### Substitution energy and maximum gap near the Fermi level of point defects in crystals that contain oxygen

For 6 point defects in crystals that contain oxygen, the substitution energy and maximum gap near the Fermi level below were computed with PBE+D3(BJ) using Quantum ESPRESSO.

| crystal | crystal structure | defect | substitution energy (eV) | max. gap near the Fermi level (eV) |
|---|---|---|---|---|
| SbOF | Pnma | S-doped, cell of 24 atoms | 4.331 | 2.610 |
| MgAl2SiO6 | P-3m1 | Ga-doped, cell of 40 atoms | 3.197 | 3.120 |
| Bi2BrClO2 | Imma | Cd-doped, cell of 24 atoms | 2.130 | 2.514 |
| CdH2O2 | P-3m1 | F-doped, −1.6% biaxial strain in the (0001) plane, cell of 30 atoms | -0.094 | 1.593 |
| Sb2O5 | Cmcm | F-doped, cell of 42 atoms | -0.365 | 0.365 |
| HgO | Pnma | F-doped, cell of 32 atoms | -0.699 | 0.619 |

S-doped SbOF has the highest substitution energy in the table, 4.331 eV, and F-doped HgO the lowest, -0.699 eV. Where the maximum gap near the Fermi level is larger, the substitution energy tends to be higher too. Compare Ga-doped MgAl2SiO6 and S-doped SbOF: the maximum gap near the Fermi level is 3.120 eV against 2.610 eV, so larger for Ga-doped MgAl2SiO6, but the substitution energy of Ga-doped MgAl2SiO6, 3.197 eV, is lower than the 4.331 eV of S-doped SbOF.

Defects are neutral, and the pure elements serve as the source and sink of atoms.